For 12 crystals of space group P3m1, we report the mean nearest-neighbour distance, elastic constant C13 and elastic constant C11 as obtained from calculations with SevenNet-l3i5, run in SevenNet.

```
crystal,mean nearest-neighbour distance (Å),C13 (GPa),C11 (GPa)
CrW3B8,1.925,230.7,488.6
FeW3B8,1.908,220.0,475.7
HfWC,2.161,201.7,353.9
NbWSi3C5,1.934,123.1,270.5
Ce2LuYO6,2.303,80.3,200.4
Al3NiCu,2.442,80.2,191.5
LaLuSO2,2.234,20.6,114.5
AlGa2As3,2.486,36.3,105.4
ZnHgS2,2.425,39.3,77.4
Mg6TeS5,2.490,33.4,77.2
MgHg2S3,2.534,33.5,72.9
AlGa2Sb2As,2.585,27.2,68.2
```

Of all entries, CrW3B8 has the highest elastic constant C11, at 488.6 GPa, while AlGa2Sb2As has the lowest elastic constant C11, at 68.2 GPa. A higher elastic constant C11 mostly goes together with a smaller mean nearest-neighbour distance in this set, with some exceptions. An example that runs the other way is CrW3B8, whose elastic constant C11 of 488.6 GPa is higher than the 475.7 GPa of FeW3B8, while its mean nearest-neighbour distance, 1.925 Å, is larger than the 1.908 Å found for FeW3B8. Taken together, the 4 crystals in the table that contain tungsten reach a mean elastic constant C11 of 397.2 GPa, while the others average 113.4 GPa.